This table gives the gap between filled and empty levels and maximum atomic spin moment of 11 point defects in crystals that contain nitrogen. The values come from PBE0@PBE calculations run in GPAW 26.7.0. Before these calculations, all structures were relaxed with PBE.

\begin{tabular}{lrrrr}
\hline
crystal & crystal structure & defect & gap between filled and empty levels (eV) & max. spin moment of an atom (μB) \\
\hline
MgZnSi2N4 & P2\_1 & 12.5\% C & 2.220 & 0.20 \\
AlN & wurtzite & Al vacancy, cell of 35 atoms & 1.393 & 0.22 \\
LiYNCl & R3m & H interstitial, cell of 29 atoms & 1.530 & 0.11 \\
Si3N4 & P6\_3/m & C-doped, cell of 28 atoms & 2.424 & 0.23 \\
Ge3N4 & P31c & N interstitial, cell of 29 atoms & 2.851 & 0.18 \\
GaAlN2 & P3m1 & Ga vacancy, cell of 35 atoms & 1.198 & 0.23 \\
Si3Ge3N8 & Pm & 12.5\% C & 2.104 & 0.22 \\
AlB2N3 & Cmc2\_1 & N interstitial, cell of 49 atoms & 3.005 & 0.24 \\
GaInN2 & R3m & In vacancy, cell of 27 atoms & 1.403 & 0.26 \\
LiSiNO & Pca2\_1 & N vacancy, cell of 31 atoms & 2.344 & 0.17 \\
Al5GaN6 & Cm & Al vacancy (site 4 of 5), cell of 35 atoms & 1.286 & 0.22 \\
\hline
\end{tabular}

These data show no clear dependence of the gap between filled and empty levels on the maximum atomic spin moment. For the 3 crystals that contain gallium, the gap between filled and empty levels averages 1.296 eV. For all others it averages 2.234 eV. The gap between filled and empty levels ranges from 1.198 eV for the Ga vacancy in GaAlN2 to 3.005 eV for the N interstitial in AlB2N3.